## A computational survey of lattice parameter a, elastic constant C11 and elastic constant C13 in crystals of space group P-3m1 that contain gold

Using SevenNet-0 within SevenNet, we calculated the lattice parameter a, elastic constant C11 and elastic constant C13 of 13 crystals of space group P-3m1 that contain gold. The results are collected in the table.

```
crystal     a (Å)  C11 (GPa)  C13 (GPa)
AgAuPd2Sn2   4.77      96.56      83.36
Au3Bi2       4.68      79.04      65.65
Mg2Au3       4.58      97.09      50.76
AgAu5Sn6     4.33      71.36      60.76
CuAu5Sn6     4.30      77.83      61.64
Au5PdSn6     4.29      76.34      62.44
CuAuSn2      4.27      93.58      60.33
In8Cu5Au3    4.27      78.81      56.39
Cu5Au3Sn8    4.25      93.76      60.83
CoAu5Sn6     4.22      90.77      67.16
ScGaAu2Se4   3.97      57.40      48.31
ScGaAu2S4    3.76      61.88      51.58
ScGaAu2O4    3.17     186.59     108.14
```

No consistent trend connects the lattice parameter a with the elastic constant C11 in the present data. Among the crystals considered, AgAuPd2Sn2 has the largest lattice parameter a (4.77 Å), while ScGaAu2O4 has the smallest (3.17 Å).

These results do not show that every crystal considered can be synthesised. Several of the structures are hypothetical.